Calculations with PBE in VASP were carried out for 11 crystals that contain nickel. The table lists the resulting density and mean nearest-neighbour distance. The mean atomic mass was not a result of the calculations. It followed from the chemical formula.

| crystal | density (g/cm³) | mean atomic mass (u) | mean nearest-neighbour distance (Å) |
|---|---|---|---|
| Li3VNi3O8 (R-3m) | 4.43 | 25.06 | 1.960 |
| Al10Ni3Rh2 (P4/mmm) | 4.50 | 43.45 | 2.497 |
| Co2NiSi6 (Cmmm) | 4.93 | 38.34 | 2.317 |
| NiSi (rock salt) | 5.41 | 43.39 | 2.370 |
| NiRu4Si10 (I4/m) | 5.78 | 49.59 | 2.375 |
| SrNiCuAs2 (I-4m2) | 6.39 | 71.94 | 2.605 |
| BaNi2Ge2 (I4/mmm) | 6.40 | 80.00 | 2.596 |
| SrCaZn5Ni5 (Cmm2) | 6.46 | 62.34 | 2.581 |
| TlNi2Se2 (I4/mmm) | 7.72 | 95.94 | 2.585 |
| MnCoNiPd (Pmmm) | 9.12 | 69.75 | 2.612 |
| CdNi2Pb (P-6m2) | 9.89 | 109.25 | 2.666 |

The upper end of the mean nearest-neighbour distance range was 2.666 Å, for CdNi2Pb. The lower end was 1.960 Å, for Li3VNi3O8. As a rule, where the mean atomic mass was higher, the mean nearest-neighbour distance was larger too. TlNi2Se2 and MnCoNiPd went against this trend. TlNi2Se2 had the higher mean atomic mass of the two (95.94 u against 69.75 u), yet its mean nearest-neighbour distance was smaller: 2.585 Å against 2.612 Å.